**Lattice parameter b and lattice parameter c of crystals of space group C2/m that contain nitrogen**

Below are 8 crystals of space group C2/m that contain nitrogen. For each one, the table shows the lattice parameter b and lattice parameter c that come out of our optB88-vdW calculations in SIESTA. A calculation like this does not settle whether all these crystals can be made. Some of them exist only on paper.

```
crystal      b (Å)   c (Å)
Zr5WN6      4.5672  6.4497
Zr5VN6      4.5652  6.4316
Zr5TiN6     4.5641  6.4467
ZrSnN2Cl2   3.5578  6.4522
Hf3Nb3C2N4  3.1947  5.5408
YAlGaN3     3.1911  5.3758
AlGaInN3    3.0940  5.3879
TaNb4N5     3.0887  7.7671
```

We find no clear link between lattice parameter b and lattice parameter c across this table.